Calculated elastic constant C13 and elastic constant C33 of crystals of space group R3m

These are calculated values, not measured ones: elastic constant C13 and elastic constant C33 for 16 crystals of space group R3m, computed with PET-OMat-S using UPET.

\begin{tabular}{lrr}
\hline
crystal & C13 (GPa) & C33 (GPa) \\
\hline
GaIn4Sb5 & 22.24 & 74.64 \\
Zr2Ti2CN3 & 157.13 & 424.05 \\
BeCdSeS & 36.59 & 145.27 \\
Si4Ge5Sn & 28.88 & 141.74 \\
NiCu4AgSn2 & 78.43 & 161.83 \\
Y2Sc2InN5 & 80.82 & 330.27 \\
AlIn3BiAs3 & 29.46 & 83.00 \\
FeNi2Pt & 113.48 & 345.22 \\
Ga7As5P2 & 29.03 & 133.61 \\
GaIn6As6P & 27.31 & 101.60 \\
HfVSiC & 125.53 & 263.41 \\
Zr2Hf2CN3 & 151.45 & 394.88 \\
Al4GaSb2As3 & 29.37 & 115.43 \\
Hf2TiNb2N5 & 210.79 & 370.68 \\
Al4CdAs4Te & 30.84 & 122.70 \\
LiCoSeO & 8.27 & 37.88 \\
\hline
\end{tabular}

The extremes of the elastic constant C33 are Zr2Ti2CN3 at 424.05 GPa and LiCoSeO at 37.88 GPa. There is a tendency for the elastic constant C33 to be higher where the elastic constant C13 is higher. Compare AlIn3BiAs3 with Si4Ge5Sn: at 29.46 GPa against 28.88 GPa, the elastic constant C13 of AlIn3BiAs3 is higher, while its elastic constant C33 of 83.00 GPa is lower than the 141.74 GPa of Si4Ge5Sn. Of these crystals, 4 contain nitrogen. Their mean elastic constant C33 is 379.97 GPa, while the others have a mean of 143.86 GPa.

Not all of these crystals are necessarily possible to make, and calculations like these cannot decide that. Some exist only on paper.